### Computed gap between filled and empty levels and distance to the site's neighbours of cerium-doped crystals

The table below covers 10 cerium-doped crystals. Its columns give the gap between filled and empty levels and distance to the site's neighbours. None of these values was measured. They come from PBE calculations in VASP 6.6.1.

| crystal | crystal structure | defect | gap between filled and empty levels (eV) | mean distance to neighbours (Å) |
|---|---|---|---|---|
| La2O3 | P-3m1 | Ce-doped, cell of 30 atoms | 0.000 | 2.513 |
| LaAgO2 | R-3m | Ce-doped, cell of 28 atoms | 0.000 | 2.388 |
| AlGaO3 | R32 | Ce-doped, cell of 40 atoms | 0.000 | 2.331 |
| In2O3 | Ia-3 | Ce-doped, cell of 40 atoms | 0.000 | 2.291 |
| Si2GeSn3N8 | Pm | Ce-doped, cell of 28 atoms | 1.077 | 2.234 |
| Si5GeN8 | I-4 | Ce-doped, cell of 28 atoms | 1.089 | 2.213 |
| Al2O3 | C2/m | Ce-doped, cell of 30 atoms | 0.085 | 2.186 |
| Si3Ge3N8 | P-6 | Ce-doped, cell of 28 atoms | 1.323 | 2.145 |
| Si3N4 | P6_3/m | Ce-doped, cell of 28 atoms | 1.127 | 2.131 |
| Si2GeN4 | Pm | Ce-doped, cell of 28 atoms | 1.392 | 2.125 |

In most cases a larger gap between filled and empty levels goes with a smaller distance to the site's neighbours. Compare Ce-doped Si2GeSn3N8 with Ce-doped Al2O3. The gap between filled and empty levels is 1.077 eV for Ce-doped Si2GeSn3N8 and 0.085 eV for Ce-doped Al2O3. By the tendency, you would expect the opposite of what we find: the distance to the site's neighbours of Ce-doped Si2GeSn3N8 is larger, 2.234 Å against 2.186 Å. Among the crystals that contain oxygen, 5 in all, the mean distance to the site's neighbours is 2.342 Å. Among the others it is 2.170 Å.